Calculated with PBEsol in GPAW: volume per atom, formation energy and density of 8 crystals of space group Pm.

```json
[
  {"crystal": "AlGaIn2Sb4", "volume per atom (Å³)": 31.4, "formation energy (eV/atom)": -0.1010, "density (g/cm³)": 5.4},
  {"crystal": "MgZn2CdTe4", "volume per atom (Å³)": 30.6, "formation energy (eV/atom)": -0.4838, "density (g/cm³)": 5.3},
  {"crystal": "ZnCd3Te2Se2", "volume per atom (Å³)": 29.3, "formation energy (eV/atom)": -0.4712, "density (g/cm³)": 5.8},
  {"crystal": "Zn2Pb2TeSe3", "volume per atom (Å³)": 27.9, "formation energy (eV/atom)": -0.4525, "density (g/cm³)": 6.8},
  {"crystal": "Si3Ge5", "volume per atom (Å³)": 21.8, "formation energy (eV/atom)": 0.0328, "density (g/cm³)": 4.3},
  {"crystal": "Fe3NiAs4", "volume per atom (Å³)": 13.1, "formation energy (eV/atom)": -0.3144, "density (g/cm³)": 8.3},
  {"crystal": "Ta2W3MoB2P2", "volume per atom (Å³)": 13.1, "formation energy (eV/atom)": -0.4136, "density (g/cm³)": 13.9},
  {"crystal": "ZnAl2GeN4", "volume per atom (Å³)": 11.0, "formation energy (eV/atom)": -0.8252, "density (g/cm³)": 4.7}
]
```

Of all entries, Ta2W3MoB2P2 shows the highest density (13.9 g/cm³) and Si3Ge5 the lowest (4.3 g/cm³). Sorting by volume per atom does not bring out any clear order in density. Density comes from mean atomic mass over volume per atom. Taking u and Å³, the factor 1.6605 converts the result to g/cm³. Some of these crystals exist only on paper. Calculations like these cannot tell which of them can be made.